We computed the density and volume per atom of 12 crystals that contain gallium at the MACE-MPA-0 level in MACE, and the table gathers the values. The mean atomic mass is not produced by the calculations but is fixed by the formula. The calculations do not establish that every crystal in this set can be made. Some exist only on paper.

```
crystal            mean atomic mass (u)  density (g/cm³)  volume per atom (Å³)
Ga3Ru (P4_2/mnm)                     78              7.1                  18.2
Ga4TeSeS2 (Cm)                       69              4.6                  25.0
AlGaIn2As2P2 (P1)                    67              4.5                  25.1
SrGa2As2 (P2_1/c)                    75              5.0                  25.0
GaB3Sb4 (P-43m)                      74              5.9                  20.8
TaNbGa2Fe4 (R-3m)                    80             10.0                  13.2
LaGa2Rh3 (P6/mmm)                    98              9.1                  17.9
Cr2GaC (P6_3/mmc)                    46              6.9                  11.2
V3Ga (Pm-3n)                         56              6.8                  13.7
GaB2Sb3 (Imm2)                       76              5.9                  21.5
AlGaAg2Te4 (I-4)                    103              5.4                  31.7
GaInSbAs (P3m1)                      95              5.2                  30.2
```

Crystals with a larger volume per atom mostly show a lower density, although not every pair need follow this. One departure concerns AlGaAg2Te4 and Ga4TeSeS2. With 31.7 Å³, AlGaAg2Te4 has a larger volume per atom than Ga4TeSeS2 with 25.0 Å³, but its density is higher: 5.4 g/cm³ compared with 4.6 g/cm³.

Although AlGaAg2Te4 has the larger volume per atom, it is the denser of the two because its atoms are heavier on average, at 103 u against 69 u for Ga4TeSeS2. A second exception is Ga3Ru, which has a larger volume per atom than V3Ga (18.2 Å³ against 13.7 Å³), yet its density is higher than that of V3Ga (7.1 g/cm³ against 6.8 g/cm³). Since density is the mean atomic mass divided by the volume per atom, the heavier atoms of Ga3Ru (78 u, against 56 u for V3Ga) explain why it is denser despite its larger volume per atom. Averaged over the 3 crystals that contain arsenic, the volume per atom is 26.8 Å³. For the remaining crystals it is 19.2 Å³. The volume per atom ranges from 11.2 Å³ for Cr2GaC to 31.7 Å³ for AlGaAg2Te4.